A table of degree of spin polarisation near the Fermi level and maximum atomic spin moment for crystals of two elements

Using PW91 in FLEUR MaX-R8.1, we obtained the degree of spin polarisation near the Fermi level and maximum atomic spin moment of 17 crystals of two elements. The table shows them. Before these calculations, all structures had been relaxed with PBE.

| crystal | structure | degree of spin polarisation (%) | max. spin moment of an atom (μB) |
|---|---|---|---|
| InNi3 | Cu3Au type | 44.53 | 0.22 |
| CoO | P4_2/mmc | 65.39 | 0.38 |
| Ni3Pd | C2/m | 78.35 | 0.76 |
| VO2 | P4_2/mnm | 97.17 | 0.94 |
| CoRu2 | CdI2 type | 3.91 | 1.24 |
| FeGe | P6/mmm | 49.93 | 1.40 |
| CoAg | WC type | 69.51 | 1.83 |
| Co3Rh | Cmc2_1 | 43.25 | 1.84 |
| CoRh | WC type | 17.66 | 1.94 |
| FeSn | P6/mmm | 16.77 | 1.97 |
| FeN | rock salt | 49.97 | 2.00 |
| CoPd3 | Cu3Au type | 67.12 | 2.11 |
| Fe5Mo3 | Im-3m | 40.91 | 2.41 |
| InFe3 | Cu3Au type | 57.25 | 2.45 |
| FeCo3 | P4/mmm | 66.89 | 2.60 |
| FeCo | CsCl type | 60.09 | 2.79 |
| Mn2Sb | P4/nmm | 43.84 | 3.24 |

The degree of spin polarisation near the Fermi level ranges from 3.91 % for CoRu2 to 97.17 % for VO2. The maximum atomic spin moment does not follow the degree of spin polarisation near the Fermi level in any clear way here. Co3Rh and Mn2Sb have nearly the same degree of spin polarisation near the Fermi level, 43.25 % and 43.84 %. Their maximum atomic spin moments differ clearly: 1.84 μB and 3.24 μB.